**Effective hole mass and mean nearest-neighbour distance for a set of crystals of space group I-4**

Calculations with r2SCAN in GPAW 26.7.0 were carried out for 8 crystals of space group I-4. The table gives the resulting effective hole mass and mean nearest-neighbour distance. The mean atomic mass is not a product of the calculations. It is fixed by the chemical formula.

| crystal | hole mass (mₑ) | mean atomic mass (u) | mean nearest-neighbour distance (Å) |
|---|---|---|---|
| AlAgSnTe4 | 0.267 | 109.14 | 2.6832 |
| AlGaAg2Te4 | 0.242 | 102.86 | 2.6726 |
| Al2CdTe4 | 0.392 | 96.68 | 2.6645 |
| ZnIn2Se4 | 0.316 | 87.27 | 2.5063 |
| AlGaAg2Se4 | 0.377 | 78.54 | 2.4681 |
| Ga2HgSe4 | 0.302 | 93.70 | 2.4625 |
| AlGaAg2S4 | 0.761 | 55.09 | 2.3414 |
| LaScNb2O8 | 1.745 | 41.47 | 1.9432 |

In most cases, a crystal with a higher mean atomic mass has a smaller effective hole mass. Al2CdTe4 and ZnIn2Se4 run against this tendency. Al2CdTe4 has the higher mean atomic mass of the two (96.68 u against 87.27 u), yet its effective hole mass is larger (0.392 mₑ against 0.316 mₑ). Along AlGaAg2S4 0.761 mₑ, AlGaAg2Se4 0.377 mₑ, AlGaAg2Te4 0.242 mₑ, where a single element moves down its group, each step brings a smaller value of the effective hole mass. LaScNb2O8 shows the largest effective hole mass, 1.745 mₑ, whereas AlGaAg2Te4 shows the smallest, 0.242 mₑ.